Crystals that contain tellurium: calculated effective hole mass and effective electron mass

Calculations with PBEsol+D3(BJ) in SIESTA provided the effective hole mass and effective electron mass of 9 crystals that contain tellurium, which are listed in the table below. The geometries had been optimized with r2SCAN prior to the calculations reported here. The mean atomic mass requires no calculation, since it is determined by the formula alone.

```
crystal	mean atomic mass (u)	hole mass (mₑ)	electron mass (mₑ)
KNa3In4Te8 (P422)	99.3	0.52	0.240
KInTe2 (I4/mcm)	102.3	0.59	0.281
Zn2TeSe (I-42d)	84.3	0.24	0.093
NaInTe2 (I4/mcm)	98.3	0.48	0.237
MgZnTeSe (Cc)	74.1	0.36	0.135
MgZn3Te2Se2 (C2)	79.2	0.29	0.114
K3NaIn4Te8 (P422)	101.3	0.57	0.254
KNaIn2Te4 (I422)	100.3	0.54	0.260
Mg3ZnTe2Se2 (C2)	68.9	0.44	0.154
```

In general, a larger effective electron mass goes with a larger effective hole mass, although the trend is not strict. One counterexample is KNaIn2Te4, whose effective electron mass of 0.260 mₑ is larger than that of K3NaIn4Te8 (0.254 mₑ). Its effective hole mass of 0.54 mₑ is nevertheless smaller than the 0.57 mₑ found for K3NaIn4Te8. The effective electron mass ranges from 0.093 mₑ for Zn2TeSe to 0.281 mₑ for KInTe2.